For 6 crystals that contain selenium, the mean nearest-neighbour distance and density were calculated with r2SCAN+rVV10 in the unnamed plane-wave code, and the results are collected in the table.

| crystal | mean nearest-neighbour distance (Å) | density (g/cm³) |
|---|---|---|
| Se2C (P4_2/mnm) | 1.69 | 3.2 |
| ZnCdSe2 (R3m) | 2.51 | 5.5 |
| Ga2TeSe2 (R3m) | 2.62 | 6.0 |
| Cu2SeS (P-6m2) | 2.48 | 6.3 |
| MoSe2 (Pa-3) | 2.59 | 6.8 |
| Hf4Te3Se3S2 (P3m1) | 2.70 | 7.3 |

- The highest density in the table belongs to Hf4Te3Se3S2 (7.3 g/cm³), the lowest to Se2C (3.2 g/cm³).
- On the whole, the mean nearest-neighbour distance and the density rise together: where the mean nearest-neighbour distance is larger, the density is mostly higher too.
- The trend does not hold everywhere. Compared with Cu2SeS, ZnCdSe2 has a larger mean nearest-neighbour distance (2.51 Å against 2.48 Å), but its density is lower (5.5 g/cm³ against 6.3 g/cm³).